**Band gap, electron affinity and surface energy of films that contain sulfur**

Here you find calculated band gap, electron affinity and surface energy for 13 films that contain sulfur. The method is PBE, and the program is VASP.

| crystal | crystal structure | film | band gap (eV) | electron affinity (eV) | surface energy (J/m²) |
|---|---|---|---|---|---|
| LaSO(110) | Cmce | 5.4 Å | 2.1 | 2.0 | 0.80 |
| SrCaTeS(11-20) | R3m | 8.8 Å | 2.0 | 2.4 | 0.60 |
| Pb2SeS(100) | Pmmn | 4.3 Å | 1.7 | 3.1 | 0.17 |
| Zn5Te2SeS2(010) | Imm2 | 8.2 Å | 1.4 | 3.8 | 0.26 |
| LiGaS2(11-20) | R3m | 5.4 Å | 2.3 | 3.8 | 0.23 |
| ZnCd3Se2S2(010) | Cm | 4.2 Å | 2.1 | 3.8 | 0.23 |
| ZnCd2Te2S(010) | Cm | 8.8 Å | 1.6 | 3.9 | 0.22 |
| Cd3Se2S(100) | Imm2 | 6.5 Å | 1.5 | 4.2 | 0.31 |
| ZnCd2SeS2(11-20) | P3m1 | 8.3 Å | 1.7 | 4.2 | 0.24 |
| ZnCdHgS3(11-20) | P3m1 | 6.1 Å | 1.6 | 4.3 | 0.28 |
| Ge4Se5S3(100) | C2 | 5.1 Å | 0.8 | 4.5 | 0.31 |
| ScInS3(10-10) | P6_3/mmc | 7.2 Å | 1.1 | 5.0 | 0.33 |
| TiSnS4(110) | Imma | 7.6 Å | 0.6 | 5.6 | 0.25 |

We find no clear link between surface energy and band gap in this data.